Table: density of states near the Fermi level and mean nearest-neighbour distance of films with (111) faces

Runs in CP2K with LDA gave the density of states near the Fermi level and mean nearest-neighbour distance of the 6 films with (111) faces listed in the table.

```
crystal     crystal structure                    film  DOS within 0.2 eV of the Fermi level (states/eV per atom)  mean nearest-neighbour distance (Å)
Co(111)                   fcc                   4.0 Å                                                      0.785                               2.3445
Sc(111)                     –  8 Å, Sc at the surface                                                      2.353                               3.0832
Te(111)                 Pm-3m                   3.6 Å                                                      0.794                               2.8226
ScZr2(111)                  –  8 Å, Zr at the surface                                                      2.162                               3.0591
Ge2Sn(111)                  –  8 Å, Ge at the surface                                                      0.366                               2.9366
Sn(111)                     –  8 Å, Sn at the surface                                                      0.465                               3.1192
```

The mean nearest-neighbour distance ranged from 2.3445 Å for Co(111) up to 3.1192 Å for Sn(111). Across these crystals, the density of states near the Fermi level showed no clear dependence on the mean nearest-neighbour distance.